### Data for films that contain nickel: work function, surface energy, maximum atomic spin moment and mean nearest-neighbour distance

This table holds calculated work function, surface energy, maximum atomic spin moment and mean nearest-neighbour distance for 15 films that contain nickel. I ran the calculations in VASP at the PBE level.

```
crystal        crystal structure    film  work function (eV)  surface energy (J/m²)  max. spin moment of an atom (μB)  mean nearest-neighbour distance (Å)
MnNi(110)                 P4/mmm   8.3 Å               4.553                   1.70                              3.73                                 2.48
FeNi6(100)                  C2/m  12.4 Å               4.675                   2.18                              2.74                                 2.45
Ni3Cu(100)                I4/mmm   5.3 Å               4.857                   2.06                              0.71                                 2.47
FeNi(101)                 P4/mmm   8.2 Å               4.869                   2.13                              2.82                                 2.48
FeCoNi(11-20)               P3m1  10.0 Å               4.805                   2.12                              2.82                                 2.39
NiMoSi(110)         half-Heusler   4.0 Å               4.575                   1.70                              0.00                                 2.35
Fe2CoNi(110)                Pmmm   4.1 Å               4.757                   2.03                              2.88                                 2.36
NiPdPt2(110)                Pmmm   8.9 Å               5.366                   1.48                              0.89                                 2.67
FeNiPtMo(110)               P4mm   3.8 Å               4.698                   2.18                              3.01                                 2.45
Ni2Pt(100)                  Immm   4.0 Å               4.762                   2.05                              0.85                                 2.45
Fe2Ni3(100)                 C2/m   3.6 Å               4.533                   2.15                              2.84                                 2.41
Ni5Pt(100)                  Cmmm   5.4 Å               4.969                   2.12                              0.80                                 2.47
NiPd(10-10)                 R-3m   3.9 Å               4.842                   1.66                              0.92                                 2.49
FeNi3B2(110)                Fmm2   3.6 Å               4.523                   2.20                              2.51                                 1.94
NiPt(10-10)                 R-3m   5.5 Å               5.104                   1.89                              0.91                                 2.54
```

In this table the largest work function belongs to NiPdPt2(110), with 5.366 eV, and the smallest work function to FeNi3B2(110), with 4.523 eV. In most pairs of crystals, the one with the larger mean nearest-neighbour distance also has the larger work function. I note MnNi(110) and FeCoNi(11-20) as one departure from the rule. The mean nearest-neighbour distance of MnNi(110) (2.48 Å) is larger than that of FeCoNi(11-20) (2.39 Å), and still its work function, 4.553 eV, is smaller than 4.805 eV. A mean work function of 4.980 eV is found for the 5 crystals that contain platinum, against 4.699 eV for the remaining ones.